# Density of states near the Fermi level and work function for films with (101) faces: calculated values

Below, the density of states near the Fermi level and work function are listed for 10 films with (101) faces. These values were obtained from calculations with r2SCAN in the unnamed plane-wave code. All structures used here had first been relaxed with PBEsol.

\begin{tabular}{lrrrr}
\hline
crystal & crystal structure & film & DOS within 0.2 eV of the Fermi level (states/eV per atom) & work function (eV) \\
\hline
FeNi(101) & P4/mmm & 10.1 Å & 0.68 & 4.968 \\
Zr2Ga(101) & I4/mcm & 6.3 Å & 0.90 & 3.623 \\
TiSb2(101) & I4/mcm & 10.8 Å & 0.53 & 4.263 \\
Fe3Ni5Ru2(101) & – & 10 Å, Ru at the surface & 0.63 & 5.234 \\
BaMn2P2(101) & I4/mmm & 3.6 Å & 0.57 & 3.692 \\
Fe2B(101) & I4/mcm & 6.4 Å & 0.42 & 4.170 \\
KFe2As2(101) & I4/mmm & 3.6 Å & 0.52 & 4.502 \\
Tl2Au(101) & I4/mcm & 8.9 Å & 0.39 & 3.711 \\
CoMo(101) & P4/mmm & 17.0 Å & 0.78 & 5.071 \\
AgAu(101) & P4/mmm & 7.0 Å & 0.25 & 4.820 \\
\hline
\end{tabular}

In this table, the work function does not follow the density of states near the Fermi level in any clear way.